**Crystals that contain molybdenum: Young's modulus, mean nearest-neighbour distance and bulk modulus**

Here we compare 12 crystals that contain molybdenum. We calculate their Young's modulus, mean nearest-neighbour distance and bulk modulus with PET-MAD-S 1.6, using UPET 0.3.1. The mean atomic mass does not come from the calculations. It follows from the formula.

\begin{tabular}{lrrrr}
\hline
crystal & Young's modulus (GPa) & mean nearest-neighbour distance (Å) & bulk modulus (GPa) & mean atomic mass (u) \\
\hline
TaMo3 (Fm-3m) & 227.4 & 2.76 & 179 & 117 \\
HfPt8Mo (P-1) & 232.2 & 2.76 & 212 & 184 \\
NbMo3 (Immm) & 213.4 & 2.74 & 170 & 95 \\
NbMoTe3 (P2\_1/m) & 81.7 & 2.73 & 59 & 114 \\
W2MoSi3Ge3 (C2) & 323.5 & 2.60 & 179 & 85 \\
VMoSi3Ge (Amm2) & 364.6 & 2.58 & 177 & 51 \\
TaNbMoSi6 (P2) & 345.3 & 2.55 & 177 & 60 \\
TaNbMo2As4 (Pm) & 182.3 & 2.55 & 140 & 96 \\
TaW2Mo2C5 (P-6m2) & 487.8 & 2.20 & 292 & 80 \\
ZrMo2N3 (P6\_3/mmc) & 356.8 & 2.18 & 257 & 54 \\
MoN (NiAs type) & 341.2 & 2.17 & 302 & 55 \\
MoPbO3 (cubic perovskite) & 155.3 & 2.16 & 198 & 70 \\
\hline
\end{tabular}

Where the mean atomic mass is higher, the mean nearest-neighbour distance tends to be larger too. The tendency fails for MoPbO3 against VMoSi3Ge: the mean atomic mass of MoPbO3 is higher (70 u versus 51 u), and still its mean nearest-neighbour distance is smaller (2.16 Å versus 2.58 Å).